This table gives the defect formation energy and maximum shift of a host atom of 7 point defects in crystals that contain tantalum. The values come from PET-OMat-S calculations run in UPET.

| crystal | crystal structure | defect | defect formation energy (eV) | max. shift of a host atom (Å) |
|---|---|---|---|---|
| TaNbVN3 | P3m1 | V vacancy, cell of 23 atoms | 3.6 | 0.104 |
| HfTa2Si6 | C222 | Si vacancy (10-fold site), cell of 35 atoms | 1.8 | 0.189 |
| YTaO4 | P2/c | H interstitial, cell of 25 atoms | 1.4 | 0.224 |
| TaSn2Se3S3 | – | Se vacancy (site 1 of 3), sheet, cell of 26 atoms | 1.0 | 0.610 |
| TaWC | P3m1 | W-on-Ta antisite, cell of 27 atoms | 1.0 | 0.019 |
| Sr2TaInO6 | C2/m | Li interstitial, cell of 31 atoms | 0.9 | 0.523 |
| TaNbCN | Pmm2 | H interstitial, cell of 33 atoms | 0.3 | 0.057 |

Knowing the defect formation energy of a crystal here gives no clear hint about its maximum shift of a host atom. The largest maximum shift of a host atom in the table belongs to the Se vacancy in TaSn2Se3S3, at 0.610 Å. The smallest belongs to the W-on-Ta antisite in TaWC, at 0.019 Å.

The defects carry no charge. Atoms are exchanged with the pure elements in the energy calculation.